### Effective electron mass and band gap of crystals of space group Pm

For 9 crystals of space group Pm, the effective electron mass and band gap were calculated with WC using GPAW, and the results are collected in the table. The calculations started from crystal structures that had been relaxed with PBEsol. No calculation was needed for the mean atomic mass, which followed from the formula.

\begin{tabular}{lrrr}
\hline
crystal & mean atomic mass (u) & electron mass (mₑ) & band gap (eV) \\
\hline
Pb2SeSO6 & 62.1 & 0.578 & 2.82 \\
Si2GeSnO8 & 31.3 & 0.328 & 2.28 \\
Si2Ge3SnN8 & 36.1 & 0.309 & 2.18 \\
Zn3CdSeS3 & 60.5 & 0.135 & 1.47 \\
ZrGeSn2O8 & 44.1 & 0.269 & 1.40 \\
Si2GeSn3N8 & 42.6 & 0.239 & 1.27 \\
Zn6Te3Se2S & 80.4 & 0.097 & 0.92 \\
SiGeSn4N8 & 49.1 & 0.173 & 0.81 \\
MgZn2CdO4 & 41.4 & 0.167 & 0.75 \\
\hline
\end{tabular}

Of the crystals in the table, Pb2SeSO6 had the largest band gap, at 2.82 eV, and MgZn2CdO4 the smallest band gap, at 0.75 eV. The effective electron mass and the band gap mostly rose together: crystals with a larger effective electron mass generally showed a larger band gap.

The tendency did not hold for Si2GeSn3N8 and Zn3CdSeS3. Although the effective electron mass of Si2GeSn3N8 was larger (0.239 mₑ, compared with 0.135 mₑ), its band gap came out smaller (1.27 eV, compared with 1.47 eV). Splitting the table gave a mean band gap of 1.05 eV for the 3 crystals that contain zinc and of 1.79 eV for the rest.